## The minimum direct gap and lattice parameter a of crystals of space group I4/mmm that contain oxygen

Here we compare 8 crystals of space group I4/mmm that contain oxygen by their minimum direct gap and lattice parameter a. The values are not measured but calculated, with r2SCAN+D3(BJ) in the unnamed code. The mean atomic mass follows from the formula of each crystal and is not among the calculated results.

```
crystal       minimum direct gap (eV)  mean atomic mass (u)  a (Å)
Na2La2Si3O10                     4.34                    33  3.517
Na2La2Ti3O10                     2.71                    37  3.831
Ba2HfO4                          4.03                    74  4.155
Ba2GeO4                          3.66                    59  3.977
Ba2SnO4                          3.88                    65  4.144
Na2La2Zr3O10                     3.90                    45  4.037
Ba2SiO4                          3.65                    52  3.866
Na2La2Sn3O10                     2.62                    49  3.966
```

Looking down the column for lattice parameter a, we find the largest value for Ba2HfO4 (4.155 Å) and the smallest for Na2La2Si3O10 (3.517 Å). There is a tendency for mean atomic mass and lattice parameter a to go together: a higher mean atomic mass generally comes with a larger lattice parameter a. Not every pair fits, however. For Ba2SiO4 and Na2La2Zr3O10 the mean atomic mass is 52 u and 45 u, and the lattice parameter a is 3.866 Å and 4.037 Å, so the higher mean atomic mass here goes with the smaller lattice parameter a.